Minimum optical phonon frequency and formation energy of crystals of space group R3m

Below are minimum optical phonon frequency and formation energy of 19 crystals of space group R3m. They come from PET-OMAD-S+D3(BJ) calculations run in UPET.

```
crystal	min. optical phonon at Γ (cm⁻¹)	formation energy (eV/atom)
ZnGeN2	118.2	-0.211
YSc2In2N5	87.6	-1.241
MgSiN2	178.0	-1.046
MgGeN2	134.8	-0.573
Al4In3As6N	-44.4	-0.132
AsPTe2Se	65.1	-0.009
MgSnN2	120.4	-0.428
BiSb3S6	27.4	-0.401
AlIn4Sb3As2	26.0	-0.025
Ga5As4P	40.9	-0.283
Mg2Cd2TeS3	26.4	-0.938
Zn2PBr	43.4	-0.363
GaAlSb2	42.5	-0.046
HfSi3C4	58.1	-0.123
Ga6InN7	52.8	-0.555
Ga5In2P7	33.9	-0.285
ScBi2SbS6	25.9	-0.838
Zn7Se3S4	30.4	-0.747
Y2Al2Ga3N7	64.3	-0.971
```

- The highest minimum optical phonon frequency belongs to MgSiN2. The lowest belongs to Al4In3As6N.
- In these data, the minimum optical phonon frequency does not follow the formation energy in any clear way.
- In the series MgSiN2 178.0 cm⁻¹, MgGeN2 134.8 cm⁻¹, MgSnN2 120.4 cm⁻¹, one element moves down a group. The minimum optical phonon frequency falls at each step.

The table lists imaginary phonon frequencies as negative numbers. Any such value means this form of the structure is not stable.